### Calculated net spin moment per atom and work function of films with (001) faces

Using PBE in VASP, we obtained the net spin moment per atom and work function of 15 films with (001) faces. The table shows them.

| crystal | crystal structure | film | net moment per atom (μB) | work function (eV) |
|---|---|---|---|---|
| FeCo(001) | Imma | 4.0 Å | 2.3 | 4.722 |
| CePtSi2(001) | Cmcm | 4.2 Å | 0.2 | 4.096 |
| Mg2MnB6(001) | C2/m | 6.2 Å | 0.3 | 3.834 |
| FeNi2(001) | I4/mmm | 10.6 Å | 1.3 | 4.514 |
| LaMn2Se3(001) | – | 9 Å, Mn at the surface | 1.6 | 4.420 |
| MnS(001) | rock salt | 10.2 Å | 2.4 | 4.203 |
| Fe2Co5(001) | – | 12 Å, Fe at the surface | 2.0 | 4.675 |
| MnO(001) | rock salt | 13.3 Å | 2.4 | 3.117 |
| Fe5Ni7Cu2(001) | – | 9 Å, Cu at the surface | 1.3 | 4.512 |
| Ni3Pt(001) | C2/c | 3.7 Å | 0.7 | 5.180 |
| MnFeO2(001) | I4_1/amd | 8.9 Å | 2.1 | 3.379 |
| HfWMoSi6(001) | – | 10 Å, Hf at the surface | 0.1 | 4.245 |
| Co(001) | fcc | 8.8 Å | 1.7 | 4.595 |
| Ti2MnTe6(001) | – | 8 Å, Ti at the surface | 0.3 | 4.879 |
| Ni(001) | fcc | 15.8 Å | 0.6 | 4.901 |

On average, the net spin moment per atom is 2.0 μB for the 3 crystals that contain cobalt. For the rest, it is 1.1 μB. The work function does not follow the net spin moment per atom in any clear way here.